# Films with (11-20) faces: mean nearest-neighbour distance and surface energy

For 7 films with (11-20) faces, the mean nearest-neighbour distance and surface energy below were calculated with PET-OMAD-S in UPET 0.3.1.

| crystal | crystal structure | film | mean nearest-neighbour distance (Å) | surface energy (J/m²) |
|---|---|---|---|---|
| TaWC(11-20) | P3m1 | 6.1 Å | 2.09 | 3.61 |
| GaAlN2(11-20) | R-3m | 5.8 Å | 1.93 | 2.35 |
| RuMoN2(11-20) | P6_3/mmc | 5.8 Å | 2.02 | 2.03 |
| AuPd(11-20) | R-3m | 8.5 Å | 2.73 | 1.61 |
| AlGaBiAs(11-20) | R3m | 10.8 Å | 2.53 | 0.39 |
| SnPbSe2(11-20) | R-3m | 8.7 Å | 2.79 | 0.31 |
| HgSe(11-20) | wurtzite | 6.5 Å | 2.59 | 0.17 |

As a rule, a larger mean nearest-neighbour distance goes with a lower surface energy in this table. TaWC(11-20) runs against this: its mean nearest-neighbour distance is larger than that of GaAlN2(11-20) (2.09 Å against 1.93 Å), but its surface energy is higher (3.61 J/m² against 2.35 J/m²). TaWC(11-20) has the highest surface energy in the table (3.61 J/m²), and HgSe(11-20) has the lowest (0.17 J/m²).